The values in the following table, the volume per atom and density of 9 crystals that contain oxygen, were obtained from SevenNet-l3i5 calculations in SevenNet 0.13.0. The mean atomic mass listed here follows from the formula and is not an outcome of the calculations.

| crystal | mean atomic mass (u) | volume per atom (Å³) | density (g/cm³) |
|---|---|---|---|
| NaAgO (P4/nmm) | 49.0 | 15.3 | 5.33 |
| Y2SeO2 (P-3m1) | 57.8 | 17.7 | 5.43 |
| WO3 (ReO3 type) | 58.0 | 14.4 | 6.68 |
| TiBiO3 (R-3c) | 61.0 | 12.4 | 8.19 |
| TaNbO5 (Amm2) | 50.6 | 14.3 | 5.87 |
| NdYTa2O8 (P2) | 60.3 | 13.1 | 7.62 |
| WMo2O9 (Cmmm) | 43.3 | 15.6 | 4.62 |
| TiGeO4 (P312) | 30.7 | 22.3 | 2.29 |
| HfSi3O8 (C222) | 32.6 | 10.1 | 5.37 |

On the whole, the volume per atom is smaller where the density is higher, although the rule is not strict. One exception is WO3, which has a higher density than HfSi3O8 (6.68 g/cm³ against 5.37 g/cm³) but a larger volume per atom (14.4 Å³ against 10.1 Å³). Although WO3 has the larger volume per atom, it is the denser of the two, because its atoms are heavier on average: 58.0 u against 32.6 u for HfSi3O8. Since density is the mean atomic mass divided by the volume per atom, this heavier mass is what outweighs the extra room. Although the density of Y2SeO2 (5.43 g/cm³) is close to that of HfSi3O8 (5.37 g/cm³), their volumes per atom differ clearly: 17.7 Å³ against 10.1 Å³. Among these crystals, HfSi3O8 has the smallest volume per atom, 10.1 Å³, and TiGeO4 the largest, 22.3 Å³.